### Table of density of states near the Fermi level, work function and net spin moment per atom for films that contain iron

For 6 films that contain iron, the table gives the density of states near the Fermi level, work function and net spin moment per atom calculated with r2SCAN+rVV10 in VASP 6.6.1. All calculations start from structures relaxed with PBE.

| crystal | crystal structure | film | DOS within 0.2 eV of the Fermi level (states/eV per atom) | work function (eV) | net moment per atom (μB) |
|---|---|---|---|---|---|
| Fe4Co(001) | I4/mmm | 7.1 Å | 1.072 | 3.8 | 2.7 |
| Fe3Ni2(001) | C2/m | 16.5 Å | 0.801 | 4.6 | 2.0 |
| Fe3Co(110) | Fm-3m | 6.0 Å | 0.715 | 4.9 | 2.6 |
| Fe3Co2Ni(010) | Cmmm | 5.8 Å | 0.800 | 4.9 | 2.2 |
| MnFeNi4Si2(110) | – | 8 Å, Fe at the surface | 0.637 | 4.8 | 1.1 |
| Fe2As(100) | P4/nmm | 5.5 Å | 0.489 | 4.7 | 1.8 |

Where the density of states near the Fermi level is higher, the net spin moment per atom tends to be larger too. Not every pair follows this. For Fe3Ni2(001), the density of states near the Fermi level is higher than for Fe3Co(110) (0.801 states/eV per atom against 0.715 states/eV per atom), but the net spin moment per atom is smaller (2.0 μB against 2.6 μB). Density of states near the Fermi level ranges from 0.489 states/eV per atom for Fe2As(100) to 1.072 states/eV per atom for Fe4Co(001). The 3 crystals that contain cobalt have a mean density of states near the Fermi level of 0.862 states/eV per atom, the others one of 0.642 states/eV per atom.